## Calculated formation energy and density for crystals that contain zirconium

Listed are 12 crystals that contain zirconium with their formation energy and density, all calculated with PBEsol as implemented in GPAW.

```
crystal     structure  formation energy (eV/atom)  density (g/cm³)
BaSrZr2O6       Fm-3m                     −3.3590             5.84
BaZr2PbO6          Cm                     −2.9551             7.13
ZrHfN2F2        P-4m2                     −2.3979             8.28
Zr2HfTiN4        Cccm                     −1.9042             8.69
Zr2NbCN2         I4mm                     −1.4092             7.54
ZrHf2NbS8       P-4m2                     −1.2057             5.71
Zr2TiTaSi8       C222                     −0.6305             5.82
ZrTiGe2          Pmma                     −0.5954             6.90
ZrVMoSi6           P2                     −0.5597             5.35
ZrHfRe2W2        Imm2                     −0.2657            15.97
ZrZnH6           R-3m                     −0.0375             5.10
ZrHfAlNi        F-43m                      0.0209             8.73
```

In this set, densities and formation energies vary without any clear connection. The densities span 5.10 g/cm³ (ZrZnH6) to 15.97 g/cm³ (ZrHfRe2W2).